Calculated band gap and Poisson's ratio of crystals of three elements

The table lists the band gap and Poisson's ratio of 17 crystals of three elements, calculated with PBEsol in Quantum ESPRESSO.

| crystal | structure | band gap (eV) | Poisson's ratio |
|---|---|---|---|
| Zr2AlB6 | R-3m | 0.000 | 0.171 |
| CaMgGe | half-Heusler | 0.660 | 0.218 |
| NaTaO2 | P6_3/mmc | 1.354 | 0.222 |
| RbMnSb | P4/nmm | 0.667 | 0.229 |
| Cs4I3Br | Im-3m | 3.886 | 0.245 |
| KLi3F4 | Pm-3m | 5.859 | 0.255 |
| Ta2MoN3 | P-6m2 | 0.000 | 0.262 |
| K3NaCl4 | Pm-3m | 4.805 | 0.272 |
| Ti3RuOs2 | P-3m1 | 0.000 | 0.280 |
| Al4Bi3As | P-4m2 | 0.000 | 0.281 |
| AlIn3P4 | P-4m2 | 1.058 | 0.291 |
| AlRu4Si3 | Im-3m | 0.000 | 0.299 |
| Li2AlPd | F-43m | 0.000 | 0.304 |
| ZrMoN2 | P-6m2 | 0.000 | 0.305 |
| CsHF2 | I4/mcm | 6.585 | 0.331 |
| BaPbF4 | P4/mmm | 3.903 | 0.341 |
| ZrNF | half-Heusler | 3.197 | 0.351 |

Knowing the Poisson's ratio of one of these crystals gives little indication of its band gap. The mean Poisson's ratio is 0.320 for the 4 crystals that contain fluorine and 0.260 for all other crystals in the table.

Band gaps calculated with PBEsol are usually smaller than measured values.